Computed mean nearest-neighbour distance and Fermi velocity for a set of crystals of three elements

The table lists 12 crystals of three elements with their mean nearest-neighbour distance and Fermi velocity, calculated with PBEsol in Quantum ESPRESSO 7.5.

| crystal | mean nearest-neighbour distance (Å) | mean Fermi velocity (×10⁵ m/s) |
|---|---|---|
| TiInRh2 (Heusler) | 2.705 | 2.48 |
| Ga2AsN (R3m) | 2.091 | 4.78 |
| ZnCoO2 (P-6m2) | 1.940 | 1.62 |
| TiCuW2 (R3m) | 2.725 | 2.89 |
| HfInPd2 (Heusler) | 2.814 | 4.63 |
| Ta2AlCu (Pmmm) | 2.745 | 3.76 |
| Co2AgSn (F-43m) | 2.659 | 2.20 |
| BSbN2 (P-4m2) | 1.785 | 3.92 |
| Tl2BiSb (P4/mmm) | 3.349 | 6.48 |
| NiIrRu2 (P-6m2) | 2.569 | 4.01 |
| NbAlMo2 (P4/mmm) | 2.702 | 3.60 |
| NbMoAs2 (P-3m1) | 2.562 | 4.24 |

In this set, the mean nearest-neighbour distance and the Fermi velocity appear unrelated. Tl2BiSb has the highest Fermi velocity (6.48 ×10⁵ m/s) and ZnCoO2 the lowest Fermi velocity (1.62 ×10⁵ m/s).